## Table of shear modulus, elastic constant C44 and formation energy, crystals that contain nickel

The table lists shear modulus, elastic constant C44 and formation energy for 19 crystals that contain nickel, calculated with MACE-MPA-0 in MACE 0.3.16.

```
crystal,shear modulus (GPa),C44 (GPa),formation energy (eV/atom)
Co2NiCu (P4/mmm),91.81,124,0.108
ZrNi3 (Cu3Au type),88.47,98,-0.413
FeNi6Sn (P4/mmm),87.34,113,-0.126
GaCo4Ni3 (P4/mmm),85.03,116,-0.054
MnAl5Co2Ni2 (P4/mmm),81.83,125,-0.561
Ni3Sn (Cu3Au type),81.26,103,-0.184
ScNi3 (Cu3Au type),71.78,85,-0.403
CoNiCu3Pt (P3m1),63.80,51,0.011
TaCoNi3Ge (P3m1),60.19,43,-0.238
V4GaNi4Si3 (P-43m),58.60,68,-0.272
Zr4NiPt3Ge4 (R3m),57.28,54,-0.924
Al2Ni2Cu (P3m1),55.33,49,-0.372
ScNiBi (half-Heusler),51.20,50,-0.628
CaNiCuP2 (I-4m2),50.18,53,-0.707
Ni3Cu3Sb2 (P-4m2),44.72,46,-0.016
GaNi (CsCl type),35.33,75,-0.368
CoNiRuSi6 (P3m1),33.63,42,-0.390
AlIn5Ni3 (P3m1),33.41,35,-0.153
NiPd2RuGe2 (P-4m2),32.62,33,-0.339
```

The highest formation energy in the table belongs to Co2NiCu (0.108 eV/atom), the lowest to Zr4NiPt3Ge4 (-0.924 eV/atom). The table gives no clear connection between formation energy and shear modulus.